### Point defects in crystals that contain aluminium: calculated outward shift of the neighbours and defect formation energy

The table below lists the outward shift of the neighbours and defect formation energy of 14 point defects in crystals that contain aluminium, as calculated with PET-OMAD-S in UPET 0.3.1.

```
crystal       crystal structure                                               defect  mean outward shift of neighbours (Å)  defect formation energy (eV)
Al3Ag                Cu3Au type                  Ag-on-Al antisite, cell of 32 atoms                                 0.001                          −0.5
ScHf3Al12                  P4mm    Sc-on-Hf antisite (site 2 of 3), cell of 32 atoms                                 0.001                          −0.2
Al2Ga3InP3N3               P31m  P vacancy (next to 1 Al and 3 Ga), cell of 35 atoms                                −0.116                           0.9
HfAl3                    I4/mmm           Al vacancy (site 2 of 3), cell of 31 atoms                                −0.030                           1.0
Al5Cu2AgIr2                  Cm          Cu vacancy (10-fold site), cell of 29 atoms                                −0.023                           1.2
BaAl4                    I4/mmm           Al vacancy (4-fold site), cell of 44 atoms                                −0.084                           1.2
Al6Cu2Ru                  P-3m1                         Ru vacancy, cell of 35 atoms                                −0.003                           1.2
AlAs                  rock salt                  As-on-Al antisite, cell of 54 atoms                                 0.037                           1.3
GaAlAs2                      Cm    As-on-Ga antisite (site 3 of 3), cell of 24 atoms                                 0.095                           1.9
Al2Ga4As3P3                  Pm    Ga-on-As antisite (site 2 of 3), cell of 24 atoms                                 0.004                           1.9
Al2InSb3                   P3m1           Sb vacancy (site 4 of 6), cell of 35 atoms                                −0.443                           1.9
AlGa5Sb6                   C222           Ga vacancy (site 2 of 3), cell of 23 atoms                                −0.337                           2.1
TiTaAl6                    Cmmm                  Al-on-Ti antisite, cell of 32 atoms                                 0.038                           2.3
Al4Sb2AsP                    Pm                          P vacancy, cell of 31 atoms                                −0.085                           3.4
```

Within this set of crystals, the defect formation energy does not depend on the outward shift of the neighbours in any evident manner. Among all entries, the As-on-Ga antisite in GaAlAs2 shows the largest outward shift of the neighbours and the Sb vacancy in Al2InSb3 the smallest outward shift of the neighbours, with values of 0.095 Å and −0.443 Å respectively.

Although the outward shift of the neighbours of the Al vacancy in BaAl4 (−0.084 Å) is close to that of the P vacancy in Al4Sb2AsP (−0.085 Å), their defect formation energy differs clearly, at 1.2 eV against 3.4 eV. If the crystals that contain antimony are taken separately, their 3 values of outward shift of the neighbours average −0.288 Å, whereas the others average −0.007 Å. The workflow considers neutral defects only, with energies for atoms taken from or given to the pure elements.